Listed below are 9 crystals of space group P-3m1 with their elastic constant C44, elastic constant C12 and formation energy, all calculated in UPET 0.3.1 with PET-OMat-S.

```
crystal	C44 (GPa)	C12 (GPa)	formation energy (eV/atom)
In3CuAu2Sn6	11	31.2	-0.03
ZnFeTe2	32	46.3	-0.01
CoCu2Au3Sn6	32	70.1	-0.10
Al6NiCu2	39	70.7	-0.28
MnWSb2	70	83.7	0.40
CoNi2	83	130.3	0.00
TiAlWC	118	70.4	-0.41
Sc2AlN3	129	119.6	-1.67
Zr4Nb2C3N3	166	140.2	-1.21
```

Zr4Nb2C3N3 has the highest elastic constant C12 in the table (140.2 GPa). The lowest belongs to In3CuAu2Sn6 (31.2 GPa). A higher elastic constant C44 mostly goes with a higher elastic constant C12.

One exception is TiAlWC. It has a higher elastic constant C44 than MnWSb2, 118 GPa against 70 GPa, but a lower elastic constant C12, 70.4 GPa against 83.7 GPa. The 3 crystals that contain copper have a mean elastic constant C12 of 57.3 GPa. The others average 98.4 GPa.